I calculated the band gaps of 10 crystals of three elements with HSEsol in VASP 6.6.1, and the table below lists the results. The crystal structures had been relaxed with rev-vdW-DF2 before these calculations. Mean atomic masses follow from the formulas alone.

| crystal | mean atomic mass (u) | band gap (eV) |
|---|---|---|
| AlSiTe (R-3m) | 60.89 | 1.4 |
| GaInS2 (Cm) | 62.17 | 2.1 |
| AlSiSe (R-3m) | 44.68 | 1.7 |
| ScFeCl6 (R3) | 39.19 | 2.9 |
| Sc2Ge2Te5 (P-3m1) | 97.02 | 1.0 |
| AlSiS (R-3m) | 29.04 | 1.5 |
| GeSnTe4 (P-3m1) | 116.96 | 0.0 |
| W4Te7Se (P3m1) | 142.29 | 1.0 |
| Ge2PBr (Pmn2_1) | 64.03 | 1.5 |
| HgSnS2 (R3m) | 95.86 | 0.9 |

Crystals with a higher mean atomic mass mostly have a smaller band gap, though not in every case. GaInS2 and AlSiS do not fit the trend: mean atomic mass 62.17 u against 29.04 u, yet band gap 2.1 eV against 1.5 eV, so the band gap of GaInS2 is larger. Taking only the 4 crystals that contain tellurium, I get a mean band gap of 0.8 eV. The others give 1.8 eV. I get the smallest band gap for GeSnTe4 (0.0 eV) and the largest band gap for ScFeCl6 (2.9 eV).